For this table we took 6 crystals of space group P6mm and ran PBE calculations in VASP to get their densities. Mean atomic mass was taken straight from the formula rather than from the calculations.

| crystal | mean atomic mass (u) | density (g/cm³) |
|---|---|---|
| CaH3 | 10.78 | 1.744 |
| Si4F | 26.27 | 1.900 |
| ZnCd3SO | 75.11 | 3.720 |
| BiO4 | 54.60 | 6.080 |
| In2SnTe2 | 120.71 | 6.225 |
| Li3Hf3Pb | 109.07 | 9.331 |

On the whole, mean atomic mass and density moved together here. Where the mean atomic mass was higher, the density was mostly higher. Take ZnCd3SO and BiO4. ZnCd3SO had a higher mean atomic mass (75.11 u vs. 54.60 u) but a lower density (3.720 g/cm³ vs. 6.080 g/cm³), which went against the trend. The lower density of ZnCd3SO compared with BiO4 came entirely from volume. Its atoms took up 33.5 Å³ each, against 14.9 Å³ for BiO4, which outweighed their greater mass. Looking down the density column, Li3Hf3Pb came out on top with 9.331 g/cm³, while CaH3 was at the other end with 1.744 g/cm³.